### Computed electron mean free path at 300 K, volume per atom and density of states near the Fermi level of some crystals that contain zinc

Calculations with r2SCAN in the unnamed plane-wave code give the electron mean free path at 300 K, volume per atom and density of states near the Fermi level of the 12 crystals that contain zinc collected in the table. The mean atomic mass follows from the formula of each crystal and is not among the calculated results.

| crystal | structure | electron mean free path at 300 K (nm) | volume per atom (Å³) | DOS within 0.2 eV of the Fermi level (states/eV per atom) | mean atomic mass (u) |
|---|---|---|---|---|---|
| ZnPt | P4/mmm | 36.4 | 14.15 | 0.206 | 130.2 |
| Zn2InN | R-3m | 5.3 | 15.02 | 0.233 | 64.9 |
| ZnCu | CsCl type | 18.5 | 12.44 | 0.235 | 64.5 |
| ZnNiCu2 | P4/mmm | 29.6 | 11.51 | 0.269 | 62.8 |
| ZnNi | P4/mmm | 27.8 | 11.56 | 0.281 | 62.0 |
| ZnCu | NiAs type | 20.0 | 12.50 | 0.292 | 64.5 |
| ZrZnNi4 | F-43m | 5.6 | 12.60 | 0.594 | 65.2 |
| LaZnSi | P6_3/mmc | 3.5 | 22.53 | 0.635 | 77.5 |
| Ti3Zn2W | P4/mmm | 4.0 | 15.64 | 0.749 | 76.4 |
| Y3Zn2Ag | P4/mmm | 3.4 | 23.00 | 0.771 | 84.2 |
| ZnPt3 | Cu3Au type | 5.4 | 14.78 | 0.835 | 162.7 |
| YZn | CsCl type | 3.1 | 22.67 | 0.919 | 77.1 |

- The longest electron mean free path at 300 K in the table belongs to ZnPt, at 36.4 nm, and the shortest to YZn, at 3.1 nm.
- On the whole, the electron mean free path at 300 K is shorter where the volume per atom is larger, though the tendency is not without exceptions.
- An exception is ZnPt: its volume per atom is larger than that of ZnCu (CsCl type) (14.15 Å³ against 12.44 Å³), yet its electron mean free path at 300 K is longer (36.4 nm against 18.5 nm).
- The mean electron mean free path at 300 K is 22.7 nm for the 3 crystals that contain copper and 10.5 nm for the rest of the table.
- The volume per atom of ZnCu (NiAs type) (12.50 Å³) is close to that of ZrZnNi4 (12.60 Å³). Their electron mean free path at 300 K, however, differs clearly: 20.0 nm against 5.6 nm.